On the minimum direct gaps of crystals that contain lutetium

Using SIESTA with revPBE, we computed minimum direct gaps for 11 crystals that contain lutetium. The values follow. Prior to these runs, each structure was relaxed with PBE. Mean atomic masses come directly from the formulas, not from the calculations.

| crystal | minimum direct gap (eV) | mean atomic mass (u) |
|---|---|---|
| La2LuAlO6 (P3m1) | 2.59 | 57.58 |
| LuYV2O8 (I-4m2) | 2.91 | 41.15 |
| LuAl2BiO6 (P4/mmm) | 3.00 | 53.39 |
| LuScO3 (R-3c) | 3.17 | 53.58 |
| LuYO3 (R-3c) | 3.24 | 62.37 |
| LaLuAl2O6 (P-3m1) | 3.69 | 46.38 |
| La2LuScO6 (P3m1) | 3.71 | 59.37 |
| LaLuO3 (R-3c) | 4.00 | 72.38 |
| LuYTa2O8 (C2) | 4.25 | 62.81 |
| LaLuO3 (P3m1) | 4.41 | 72.38 |
| LuF3 (P-3m1) | 7.42 | 57.99 |

Where the minimum direct gap is larger, the mean atomic mass is usually higher too. One case against the tendency is LaLuAl2O6 versus La2LuAlO6: minimum direct gap 3.69 eV against 2.59 eV, but mean atomic mass 46.38 u against 57.58 u, so the mean atomic mass of LaLuAl2O6 is lower. With almost equal minimum direct gaps of 3.69 eV and 3.71 eV, LaLuAl2O6 and La2LuScO6 still differ clearly in mean atomic mass: 46.38 u against 59.37 u. LuF3 shows the largest minimum direct gap here (7.42 eV), while La2LuAlO6 shows the smallest (2.59 eV). Whether every one of these crystals can be made is not shown by such calculations. Some exist only on paper.